**Films that contain tin: surface energy and minimum direct gap**

The table below lists the surface energy and minimum direct gap of 10 films that contain tin, all calculated with PBEsol in VASP 6.6.1.

<table>
<tr><th>crystal</th><th>crystal structure</th><th>film</th><th>surface energy (J/m²)</th><th>minimum direct gap (eV)</th></tr>
<tr><td>SnPbSeS(11-20)</td><td>R3m</td><td>4.2 Å</td><td>0.2</td><td>1.461</td></tr>
<tr><td>GeSnTe2(11-20)</td><td>C2/m</td><td>4.3 Å</td><td>0.3</td><td>0.629</td></tr>
<tr><td>ZnSnO3(001)</td><td>C2/m</td><td>17.6 Å</td><td>0.7</td><td>1.376</td></tr>
<tr><td>SnPb2Te2Se(100)</td><td>Imm2</td><td>8.9 Å</td><td>0.3</td><td>0.415</td></tr>
<tr><td>SnPb4Se3S2(11-20)</td><td>R-3m</td><td>8.5 Å</td><td>0.3</td><td>0.871</td></tr>
<tr><td>GeSnTeSe(010)</td><td>R3m</td><td>6.3 Å</td><td>0.4</td><td>0.560</td></tr>
<tr><td>SnO2(001)</td><td>rutile</td><td>9.6 Å</td><td>2.0</td><td>0.581</td></tr>
<tr><td>Sn5Se4S(11-20)</td><td>R-3m</td><td>8.4 Å</td><td>0.3</td><td>0.754</td></tr>
<tr><td>Sr2SnO4(110)</td><td>Cmce</td><td>7.8 Å</td><td>1.1</td><td>2.514</td></tr>
<tr><td>TiSnO4(010)</td><td>Cmmm</td><td>13.3 Å</td><td>0.8</td><td>1.837</td></tr>
</table>

In this table, minimum direct gap and surface energy show no clear relation to each other. Sr2SnO4(110) tops the list for minimum direct gap with 2.514 eV, while SnPb2Te2Se(100) comes last with 0.415 eV. Split the table in two. The 3 crystals that contain tellurium average 0.535 eV in minimum direct gap, the remainder 1.342 eV.